## Computed elastic constant C11, density, Debye temperature and Poisson's ratio of crystals with the fcc structure

The table contains 12 crystals with the fcc structure together with their elastic constant C11, density, Debye temperature and Poisson's ratio, which were calculated with MACE-MPA-0 in MACE.

```
crystal  C11 (GPa)  density (g/cm³)  elastic Debye temperature (K)  Poisson's ratio
Ca           17.83              1.6                         195.14           0.3229
La           36.64              6.3                         161.04           0.2103
Mg           45.55              1.8                         338.04           0.3145
Ac           54.48              8.3                         144.17           0.2428
Fe          113.70              9.0                         432.35           0.0733
Hf          133.30             13.3                         180.40           0.3735
Au          150.95             18.1                         133.81           0.4312
Pd          170.67             11.4                         270.61           0.3516
Pt          292.77             20.6                         207.88           0.4079
Tc          366.24             11.1                         370.26           0.3640
Rh          441.06             12.1                         482.43           0.2852
Ru          524.28             12.0                         579.16           0.2270
```

Pt had the highest density of all the crystals, 20.6 g/cm³, whereas the density of Ca was the lowest, 1.6 g/cm³. I found that a higher density usually went together with a higher elastic constant C11. The trend was broken by Hf and Tc: although the density of Hf (13.3 g/cm³) was higher than that of Tc (11.1 g/cm³), its elastic constant C11 (133.30 GPa) was lower than that of Tc (366.24 GPa).